In the table that follows, 8 crystals with the rock-salt structure are listed together with their mean nearest-neighbour distance, static permittivity and band gap. These values were not measured but calculated, with r2SCAN+D3(BJ)-ATM in the unnamed plane-wave code.

| crystal | mean nearest-neighbour distance (Å) | static relative permittivity | band gap (eV) |
|---|---|---|---|
| LiF | 1.985 | 8.14 | 10.5 |
| MgO | 2.096 | 9.47 | 5.8 |
| NaBr | 2.951 | 5.78 | 5.1 |
| CaO | 2.389 | 13.67 | 4.2 |
| SrO | 2.572 | 16.48 | 3.8 |
| LiH | 1.982 | 12.84 | 3.6 |
| MgS | 2.589 | 13.73 | 3.5 |
| MgSe | 2.722 | 16.05 | 2.5 |

- Crystals with a higher static permittivity tended to have a smaller band gap.
- This did not hold for SrO and MgS. The static permittivity of SrO was higher (16.48 against 13.73), while its band gap was larger (3.8 eV against 3.5 eV).
- The static permittivity increased step by step along the series MgO 9.47, CaO 13.67, SrO 16.48, in which one element moved down its group and nothing else changed.